Crystals of space group P6_3/mmc: bulk moduli

Calculated values of bulk moduli for 11 crystals of space group P6_3/mmc follow. Method: r2SCAN, program: the unnamed code. Unlike the other columns, mean atomic mass follows directly from the formula.

```
crystal  mean atomic mass (u)  bulk modulus (GPa)
Cr2GaC                   46.4                 204
V2GeC                    46.6                 197
Co3Ga                    61.6                 161
CuSe                     71.3                  73
Ag                      107.9                 104
PdTe                    117.0                 105
WRu3                    121.8                 333
Hf2SnC                  121.9                 147
Re                      186.2                 389
Hg                      200.6                  15
PtPb                    201.1                 105
```

The bulk modulus ranges from 15 GPa for Hg to 389 GPa for Re. In this set, mean atomic mass shows no clear dependence on bulk modulus. Ag and PtPb have nearly the same bulk modulus, 104 GPa and 105 GPa, but clearly different mean atomic masses, 107.9 u and 201.1 u.